The table lists the defect formation energy and outward shift of the neighbours of 17 point defects in crystals that contain selenium, calculated with rev-vdW-DF2 in VASP.

| crystal | crystal structure | defect | defect formation energy (eV) | mean outward shift of neighbours (Å) |
|---|---|---|---|---|
| Mo4Te5SeS2 | Pm | Te vacancy (site 5 of 5), cell of 23 atoms | 2.671 | -0.1 |
| NbWSe3S | P3m1 | Nb-on-W antisite, cell of 24 atoms | -0.888 | 0.0 |
| GaInSe2 | P3m1 | Ga vacancy (site 2 of 2), cell of 31 atoms | 2.218 | -0.5 |
| WTeSe | P-6m2 | Te-on-Se antisite, −0.5% biaxial strain in the (0001) plane, cell of 24 atoms | 0.721 | 0.0 |
| MoSe2 | P6_3/mmc | Se-on-Mo antisite, cell of 24 atoms | 6.058 | 0.1 |
| GeSb2Se4 | R3m | Ge-on-Se antisite (next to 3 Sb), cell of 28 atoms | 1.078 | -0.2 |
| Sb4Se3S3 | P2_1/m | Sb vacancy (next to 3 S and 3 Se), cell of 39 atoms | 2.805 | 0.0 |
| Mo4Te6SeS | Pm | Te vacancy (site 4 of 6), cell of 23 atoms | 2.544 | -0.1 |
| PtSeS | P-3m1 | Pt vacancy, cell of 23 atoms | 2.939 | 0.0 |
| GeSb2Te2Se2 | R3m | Ge-on-Se antisite (next to 3 Sb), cell of 28 atoms | 0.848 | -0.2 |
| WMoSe3S | P3m1 | Mo-on-Se antisite (site 3 of 6), cell of 36 atoms | 4.682 | -0.1 |
| WMo3Te6Se2 | P3m1 | Te-on-Se antisite (site 1 of 2), cell of 36 atoms | 0.491 | 0.1 |
| Mo4Te2SeS5 | P3m1 | Mo vacancy (site 4 of 4), cell of 35 atoms | 5.372 | 0.0 |
| PtSnSe2S2 | P3m1 | Pt-on-Sn antisite, cell of 24 atoms | -0.451 | -0.2 |
| NbMo3Se4S4 | Pm | S vacancy (site 1 of 4), cell of 23 atoms | 3.003 | -0.1 |
| Mo2Te3Se | P-6m2 | Mo vacancy (site 1 of 3), cell of 35 atoms | 3.228 | -0.1 |
| Mo4TeSe5S2 | P3m1 | S-on-Se antisite (site 2 of 5), cell of 36 atoms | -0.533 | 0.0 |

- Here the outward shift of the neighbours shows no consistent relation to the defect formation energy.
- At 6.058 eV, the defect formation energy of the Se-on-Mo antisite in MoSe2 is the highest in the table. The lowest is that of the Nb-on-W antisite in NbWSe3S, at -0.888 eV.
- Splitting the table gives a mean defect formation energy of 3.057 eV for the 9 crystals that contain molybdenum and 1.159 eV for all others.

The defects are in the neutral charge state, and their energies are given for exchange of atoms with the pure elements.